We ran rVV10 calculations in the unnamed code for 11 crystals that contain tellurium. The table gives the resulting transverse speed of sound, longitudinal speed of sound and shear modulus for each of them.

```
crystal     structure  transverse speed of sound (km/s)  longitudinal speed of sound (km/s)  shear modulus (GPa)
HfPdTe4          P2/m                             1.329                                 2.7                   13
Te5Se              C2                             1.626                                 2.9                   15
TeSe5              C2                             1.670                                 3.0                   14
PdTe2            Pa-3                             1.704                                 3.6                   22
Ge7SnTe4           Cm                             1.827                                 3.4                   17
Sb4Te4SeS        P2/m                             1.876                                 3.3                   21
GeTe              R3m                             1.939                                 3.3                   21
PbAs2Te2S2       R-3m                             1.984                                 3.5                   23
WTe2             Pa-3                             2.152                                 4.0                   44
MoTe2            Pa-3                             2.327                                 4.2                   39
GeTe        rock salt                             2.538                                 4.1                   38
```

Looking at the shear modulus column, the values range from 13 GPa for HfPdTe4 up to 44 GPa for WTe2. On the whole, a higher shear modulus tends to come with a higher longitudinal speed of sound. This does not hold for Sb4Te4SeS and Ge7SnTe4. The shear modulus of Sb4Te4SeS is higher (21 GPa against 17 GPa), but its longitudinal speed of sound of 3.3 km/s is lower than the 3.4 km/s of Ge7SnTe4. If you take only the 3 crystals that contain selenium, the mean shear modulus is 17 GPa, compared with 27 GPa for the rest.